**Worked example with crystals of space group P4_2/mnm: band gap and net spin moment per atom**

In this example, CP2K 2026.2 and PBE were used to calculate the band gap and net spin moment per atom for 6 crystals of space group P4_2/mnm, and the results are collected in the table below. The structures used here were relaxed beforehand with a different method, PBEsol.

| crystal | band gap (eV) | net moment per atom (μB) |
|---|---|---|
| MoO2 | 0.00 | 0.00 |
| CoF2 | 0.71 | 0.00 |
| Nb2NiO6 | 0.97 | 0.22 |
| VO2 | 0.00 | 0.33 |
| Ta2MnO6 | 1.04 | 0.56 |
| CrO2 | 0.00 | 0.67 |

Within this table, knowing the band gap of a crystal does not help to predict its net spin moment per atom in any clear way.